## Computed mean nearest-neighbour distances for a set of crystals of space group Pmm2

For 11 crystals of space group Pmm2, the mean nearest-neighbour distances were calculated with PET-OMAD-S+D3(BJ), using UPET. The results are given in the table below. No calculation was needed for the mean atomic mass, since it follows from the formula.

| crystal | mean nearest-neighbour distance (Å) | mean atomic mass (u) |
|---|---|---|
| AlB3N4 | 1.497 | 14.43 |
| GaB7P4N4 | 1.592 | 20.33 |
| MgZn5S6 | 2.308 | 45.30 |
| BaSrZrTiO6 | 2.129 | 46.00 |
| Zr3HfO8 | 2.063 | 48.35 |
| AlIn3N4 | 2.013 | 53.43 |
| Al4Sb3P | 2.498 | 63.02 |
| KHf2BiO6 | 2.124 | 70.11 |
| GaInAs2 | 2.483 | 83.60 |
| W2SeS3 | 2.408 | 90.47 |
| AlIn3Sb4 | 2.711 | 107.31 |

The mean nearest-neighbour distance and the mean atomic mass mostly move in the same direction. A crystal with a larger mean nearest-neighbour distance usually also has a higher mean atomic mass. One exception: MgZn5S6 has a larger mean nearest-neighbour distance than AlIn3N4 (2.308 Å against 2.013 Å), while the mean atomic mass of MgZn5S6 is lower (45.30 u against 53.43 u). Al4Sb3P and W2SeS3 likewise go against the tendency. With a mean nearest-neighbour distance of 2.498 Å, Al4Sb3P is above W2SeS3 at 2.408 Å. Even so, the mean atomic mass of Al4Sb3P is lower: 63.02 u against 90.47 u. Of the crystals in the table, AlIn3Sb4 has the largest mean nearest-neighbour distance, at 2.711 Å, and AlB3N4 has the smallest, at 1.497 Å.